# Calculated values: interlayer binding energy and layer spacing of sheets that contain sulfur

This table gives calculated interlayer binding energy and layer spacing for 8 sheets that contain sulfur. The calculations used PET-OMat-S+D3(BJ) and were run in UPET 0.3.1.

<table>
<tr><th>crystal</th><th>form</th><th>binding energy of the two layers (J/m²)</th><th>layer spacing (Å)</th></tr>
<tr><td>InS</td><td>turned 180°, S over S</td><td>0.17</td><td>8.78</td></tr>
<tr><td>GaInTeS</td><td>turned 180°, S over Te</td><td>0.19</td><td>8.87</td></tr>
<tr><td>MoS2</td><td>parallel, S over S</td><td>0.35</td><td>6.58</td></tr>
<tr><td>WSeS</td><td>parallel, S over W</td><td>0.53</td><td>6.27</td></tr>
<tr><td>HfSeS</td><td>parallel, Se over Hf</td><td>0.35</td><td>6.10</td></tr>
<tr><td>Ga2SeS</td><td>turned 180°, S over Se</td><td>0.19</td><td>8.42</td></tr>
<tr><td>GaInS2</td><td>parallel, S over a hollow</td><td>0.28</td><td>7.87</td></tr>
<tr><td>ScGaS3</td><td>parallel, S over S</td><td>0.33</td><td>9.55</td></tr>
</table>

Values of the layer spacing extend from 9.55 Å in the case of ScGaS3 to 6.10 Å in the case of HfSeS. A higher interlayer binding energy tends to go with a smaller layer spacing, although the relation is not strict. Against this tendency, the layer spacing of ScGaS3 is larger than that of Ga2SeS, 9.55 Å as opposed to 8.42 Å, even though ScGaS3 has the higher interlayer binding energy of the two (0.33 J/m² as opposed to 0.19 J/m²). A mean layer spacing of 8.68 Å is found for the 4 crystals that contain gallium, against 6.93 Å for all others in the table.